This table collects calculated mean nearest-neighbour distance, work function and density of states near the Fermi level for 7 films that contain gold, obtained with LDA as implemented in SIESTA.

```
crystal       crystal structure                    film  mean nearest-neighbour distance (Å)  work function (eV)  DOS within 0.2 eV of the Fermi level (states/eV per atom)
MgAu(110)             CsCl type                   6.9 Å                                2.756                4.07                                                       0.36
AuGe2(311)             fluorite                   9.3 Å                                2.578                4.65                                                       0.35
MnAu2(001)               I4/mmm                  13.0 Å                                2.706                4.85                                                       0.51
Ni3AuPt(100)                  –  8 Å, Au at the surface                                2.462                5.29                                                       1.57
LiAuPt2(110)                  –  8 Å, Li at the surface                                2.655                4.29                                                       0.50
AuPt(110)                     –  8 Å, Au at the surface                                2.735                5.81                                                       0.88
TiAuPt2(110)                  –  8 Å, Ti at the surface                                2.676                4.83                                                       0.86
```

Crystals with a larger work function mostly have a higher density of states near the Fermi level as well. This does not hold for AuGe2(311) and MgAu(110). The work function of AuGe2(311) is larger (4.65 eV against 4.07 eV), while its density of states near the Fermi level is lower (0.35 states/eV per atom against 0.36 states/eV per atom). For work function, the extremes are AuPt(110) with 5.81 eV and MgAu(110) with 4.07 eV. The 4 crystals that contain platinum have a mean work function of 5.05 eV, while the others average 4.52 eV.